Computed electron affinity, ionisation energy and minimum direct gap of films that contain sulfur

The electron affinity, ionisation energy and minimum direct gap of 6 films that contain sulfur were calculated with PBEsol+D3(BJ) in VASP 6.6.1 and are listed below. Before these calculations, the structures had been relaxed with r2SCAN.

| crystal | crystal structure | film | electron affinity (eV) | ionisation energy (eV) | minimum direct gap (eV) |
|---|---|---|---|---|---|
| Zn2BeSe2S(11-20) | P3m1 | 5.7 Å | 3.853 | 5.93 | 2.3 |
| La2SO2(10-11) | P-3m1 | 6.2 Å | 1.795 | 4.83 | 3.1 |
| Cu2S(001) | P4_32_12 | 10.4 Å | 3.686 | 4.64 | 1.0 |
| SrAgSF(100) | P4/nmm | 8.1 Å | 2.991 | 3.90 | 0.9 |
| Zn2CdSeS2(100) | I-4m2 | 4.0 Å | 3.602 | 5.82 | 2.2 |
| LaSO(110) | Cmce | 8.0 Å | 1.883 | 3.82 | 2.0 |

The minimum direct gap tends to be larger where the ionisation energy is higher. This does not hold for Zn2BeSe2S(11-20) and La2SO2(10-11). The ionisation energy of Zn2BeSe2S(11-20), 5.93 eV, exceeds the 4.83 eV of La2SO2(10-11), but the minimum direct gap of Zn2BeSe2S(11-20) is smaller: 2.3 eV against 3.1 eV. La2SO2(10-11) has the largest minimum direct gap in the table, 3.1 eV, and SrAgSF(100) the smallest, 0.9 eV.